# Properties of crystals of space group P3m1: density and mean nearest-neighbour distance

This table gives calculated density and mean nearest-neighbour distance for 16 crystals of space group P3m1. The calculations used PET-OMat-S+D3(BJ) and were run in UPET. The chemical formula fixes the mean atomic mass, so this quantity requires no calculation.

| crystal | density (g/cm³) | mean nearest-neighbour distance (Å) | mean atomic mass (u) |
|---|---|---|---|
| Zr2HfSeS5 | 4.998 | 2.565 | 66.7 |
| CaZn2SeS2 | 3.651 | 2.399 | 52.3 |
| AlBPN | 3.028 | 1.770 | 20.7 |
| ZnBeTeSe | 5.257 | 2.328 | 70.2 |
| AlGa3In4Se6S2 | 4.926 | 2.540 | 77.1 |
| In4SeS3 | 4.856 | 2.567 | 79.3 |
| SiGe3 | 4.608 | 2.421 | 61.5 |
| Ga6In2Se5S3 | 4.820 | 2.475 | 71.2 |
| Zn3CdSe2S2 | 4.918 | 2.411 | 66.3 |
| Zn2BeS3 | 3.712 | 2.205 | 39.3 |
| AlTlAsP | 5.617 | 2.445 | 84.3 |
| Zn3HgS4 | 5.203 | 2.352 | 65.6 |
| Al3Ga5Te2Se3S3 | 4.312 | 2.456 | 63.6 |
| W2Mo2Se5S3 | 7.679 | 2.469 | 87.6 |
| In4Se3S | 5.293 | 2.631 | 91.0 |
| W2TeSe3 | 9.628 | 2.571 | 122.0 |

Crystals with a higher mean atomic mass generally have a larger mean nearest-neighbour distance as well. Against this tendency, the mean nearest-neighbour distance of AlTlAsP is smaller than that of Zr2HfSeS5, 2.445 Å as opposed to 2.565 Å, even though AlTlAsP has the higher mean atomic mass of the two (84.3 u as opposed to 66.7 u). Of the crystals listed, In4Se3S has the largest mean nearest-neighbour distance, at 2.631 Å, and AlBPN has the smallest, at 1.770 Å.